For 17 crystals of three elements, the density and mean nearest-neighbour distance were calculated at the PET-OMAD-S level in UPET. The results are tabulated below. The mean atomic mass column was taken from the formula, not from the calculations.

```
crystal   structure  mean atomic mass (u)  density (g/cm³)  mean nearest-neighbour distance (Å)
B2CS            R3m                  16.4             3.08                                1.685
VGaS4          Cmcm                  41.5             3.37                                2.181
Al2Ga3P5         Cm                  41.8             3.43                                2.358
CaZn3O4        Amm2                  37.5             4.61                                1.979
ScTi2N3        Immm                  30.5             5.16                                2.114
La2Ti2O7      Fd-3m                  44.1             5.74                                2.045
B6Sb5As          Cm                  62.4             6.07                                2.179
LaY2Se3        Immm                  92.3             6.28                                2.854
TaCuS3         Amm2                  68.1             6.64                                2.319
LaAl3Au        I4mm                  83.4             6.82                                2.667
Y3TlC         Pm-3m                  96.6             6.99                                2.631
InAuSe2        P3m1                 117.4             7.12                                2.581
In2AgSn2     I4/mmm                 115.0             8.01                                3.115
RbTlO2         R-3m                  80.5             8.04                                2.455
Lu2ScIn9      P-3m1                 119.0             8.66                                3.160
Ru2SbP       Pmn2_1                  88.7             9.65                                2.469
Al3PtRh2       Cmmm                  80.3             9.87                                2.592
```

In most cases, the crystals with the larger mean nearest-neighbour distance also showed the higher mean atomic mass. The trend did not hold for LaY2Se3 compared with InAuSe2. Although LaY2Se3 had the larger mean nearest-neighbour distance (2.854 Å versus 2.581 Å), its mean atomic mass (92.3 u) was lower than that of InAuSe2 (117.4 u). Of all entries, Lu2ScIn9 had the largest mean nearest-neighbour distance (3.160 Å) and B2CS the smallest (1.685 Å).